# Crystals of space group P2/m: density of states near the Fermi level, volume per atom and density

For 8 crystals of space group P2/m, the density of states near the Fermi level, volume per atom and density given here were calculated with r2SCAN, using VASP. The mean atomic mass is included for comparison. It follows from the formula and was not calculated.

\begin{tabular}{lrrrr}
\hline
crystal & DOS within 0.2 eV of the Fermi level (states/eV per atom) & mean atomic mass (u) & volume per atom (Å³) & density (g/cm³) \\
\hline
PtSnTe4 & 0.42 & 137 & 28.70 & 7.947 \\
Ti5Si3Ge2 & 0.49 & 47 & 14.87 & 5.234 \\
Au3PdSn4 & 0.32 & 147 & 22.18 & 10.972 \\
PdSnTe2S2 & 0.19 & 91 & 24.98 & 6.031 \\
SrHf5 & 1.15 & 163 & 25.20 & 10.764 \\
TiTa2NbC4 & 0.33 & 69 & 10.95 & 10.436 \\
ZrPtAs2Cl2 & 0.28 & 85 & 22.40 & 6.265 \\
NaLiSn4As4 & 0.27 & 80 & 24.91 & 5.362 \\
\hline
\end{tabular}

Of all entries, TiTa2NbC4 has the smallest volume per atom at 10.95 Å³, and PtSnTe4 the largest at 28.70 Å³. Crystals with a larger volume per atom mostly also have a higher mean atomic mass.

For PdSnTe2S2 (volume per atom 24.98 Å³, mean atomic mass 91 u) and Au3PdSn4 (volume per atom 22.18 Å³, mean atomic mass 147 u), the tendency fails: the larger volume per atom belongs to PdSnTe2S2, yet its mean atomic mass is lower. The 4 crystals that contain tin have a mean volume per atom of 25.19 Å³, and the others one of 18.36 Å³. SrHf5 and NaLiSn4As4 differ little in volume per atom (25.20 Å³ and 24.91 Å³) but clearly in mean atomic mass (163 u and 80 u).